**Calculated longitudinal speed of sound and Poisson's ratio for crystals that contain antimony**

Below are longitudinal speed of sound and Poisson's ratio for 8 crystals that contain antimony. The values come from PET-OMat-S+D3(BJ) calculations run in UPET 0.3.1. Unlike the other columns, the mean atomic mass needs no calculation. The formula fixes it.

```
crystal	structure	longitudinal speed of sound (km/s)	Poisson's ratio	mean atomic mass (u)
Ga3SbAsP	Cm	4.7	0.2551	72.8
Cs5Sr2Bi2Sb	I4mm	2.3	0.2697	138.0
Ga3InSb4	P-4m2	3.8	0.2759	101.4
Sb2TeSe2	C2/m	3.1	0.2798	105.8
In4SbAs2P	P-42m	4.0	0.2947	95.2
InAlSb2	R3m	3.8	0.3053	96.3
MgAlSbTe	R3m	4.1	0.3207	75.2
BaSbBr	Fdd2	2.8	0.3353	113.0
```

4.7 km/s for Ga3SbAsP is the highest longitudinal speed of sound listed. The lowest is 2.3 km/s, for Cs5Sr2Bi2Sb. Sorting by longitudinal speed of sound brings out an inverse trend. A higher longitudinal speed of sound generally means a lower mean atomic mass.